## Calculated elastic constant C44, Poisson's ratio, volume per atom and elastic constant C33 of crystals of three elements

Calculated values of elastic constant C44, Poisson's ratio, volume per atom and elastic constant C33 are given below for 11 crystals of three elements. All calculations used PBEsol and were run in SIESTA 5.4.2.

| crystal | C44 (GPa) | Poisson's ratio | volume per atom (Å³) | C33 (GPa) |
|---|---|---|---|---|
| GaBiO3 (P6_3/mmc) | 86.5 | 0.372 | 13.759 | 214.1 |
| MgNi4S6 (R-3) | 38.4 | 0.362 | 14.297 | 184.7 |
| AgAu2Sn (P4/mmm) | 45.0 | 0.391 | 18.849 | 159.2 |
| SrZnAu5 (I-4m2) | 26.8 | 0.384 | 19.240 | 216.9 |
| Cd2SnS3 (P-3m1) | 41.6 | 0.310 | 21.186 | 106.6 |
| ZnHg2S3 (P3m1) | 15.3 | 0.399 | 22.949 | 119.7 |
| CaWS4 (I4_1/a) | 12.8 | 0.365 | 23.090 | 55.6 |
| Al3SbP2 (P3m1) | 32.8 | 0.270 | 23.486 | 141.5 |
| Sn2TeS (P4/mmm) | 15.8 | 0.262 | 28.230 | 141.9 |
| AlInBi2 (R3m) | 16.6 | 0.301 | 35.403 | 71.6 |
| Ba2PBr (R-3m) | 21.1 | 0.273 | 35.978 | 43.1 |

The highest Poisson's ratio belongs to ZnHg2S3 (0.399) and the lowest to Sn2TeS (0.262). There is a general tendency for the Poisson's ratio to be lower where the volume per atom is larger. ZnHg2S3 and MgNi4S6 are an exception: the volume per atom of ZnHg2S3 is larger (22.949 Å³ against 14.297 Å³), but its Poisson's ratio of 0.399 is higher than that of MgNi4S6 (0.362). The volume per atom hardly differs between CaWS4 and Al3SbP2 (23.090 Å³, 23.486 Å³), whereas the Poisson's ratio does (0.365, 0.270).